**Calculated formation energy and volume per atom of crystals that contain tin**

Calculations with PBE in GPAW 26.7.0 were carried out for 12 crystals that contain tin, and the resulting formation energy and volume per atom are collected below. The mean atomic mass follows directly from the formula of each crystal and is not a calculated result.

| crystal | formation energy (eV/atom) | mean atomic mass (u) | volume per atom (Å³) |
|---|---|---|---|
| SrSnPb2 (P4/mmm) | -0.3597 | 155.2 | 31.10 |
| GeSn (P-3m1) | 0.1197 | 95.7 | 30.05 |
| Sn2TeS3 (Ima2) | -0.2772 | 76.9 | 26.74 |
| LaPdRuSn2 (I-4m2) | -0.5104 | 116.8 | 22.81 |
| GeSn3C2 (I-4m2) | 0.7059 | 75.5 | 20.23 |
| CuAgSn (I4/mmm) | 0.0375 | 96.7 | 18.99 |
| TiCuSn (P6_3mc) | -0.2309 | 76.7 | 17.06 |
| Ni3Ag3Sn2 (Pmm2) | 0.0528 | 92.1 | 16.17 |
| Ru4GeSn (P-6) | 0.2381 | 99.3 | 15.75 |
| AlCoRuSn (P4mm) | -0.2470 | 76.4 | 14.42 |
| ZnSnN2 (R3m) | 0.1632 | 53.0 | 13.98 |
| CaSnO3 (cubic perovskite) | -2.0632 | 41.4 | 13.34 |

A higher mean atomic mass mostly goes with a larger volume per atom. The tendency does not hold for Ru4GeSn compared with Sn2TeS3. With mean atomic mass values of 99.3 u and 76.9 u, their volumes per atom are 15.75 Å³ and 26.74 Å³, so the volume per atom of Ru4GeSn is smaller. A further exception is found for Ni3Ag3Sn2 and GeSn3C2: Ni3Ag3Sn2 has the higher mean atomic mass (92.1 u against 75.5 u), yet its volume per atom is smaller (16.17 Å³ against 20.23 Å³). The densities here are likely slightly too low, since PBE usually gives volumes slightly larger than measured.